Table of formation energy, density and lattice parameter a, calculated with SevenNet-l3i5 in SevenNet 0.13.0, covering 7 crystals of space group R3m that contain gold.

| crystal | formation energy (eV/atom) | density (g/cm³) | a (Å) |
|---|---|---|---|
| ZnAlAuO4 | -1.331 | 7.14 | 3.3190 |
| AlCdAuO4 | -1.194 | 7.42 | 3.3706 |
| CaZrAu2Sn2 | -0.654 | 8.57 | 4.6655 |
| Al2Cd4AuIr | -0.127 | 9.06 | 4.4170 |
| Ag3Au3Sn2 | -0.038 | 12.09 | 4.7834 |
| InCuAg2Au | 0.049 | 10.91 | 3.0413 |
| InNiAg2Au | 0.076 | 11.01 | 3.0312 |

Range of density: from 7.14 g/cm³ for ZnAlAuO4 up to 12.09 g/cm³ for Ag3Au3Sn2. Where the formation energy is higher, the density tends to be higher as well. The trend fails for InCuAg2Au and Ag3Au3Sn2. Although the formation energy of InCuAg2Au is higher (0.049 eV/atom, against -0.038 eV/atom), its density is lower, at 10.91 g/cm³ against 12.09 g/cm³. Mean density: 11.34 g/cm³ for the 3 crystals that contain silver, 8.05 g/cm³ for the rest.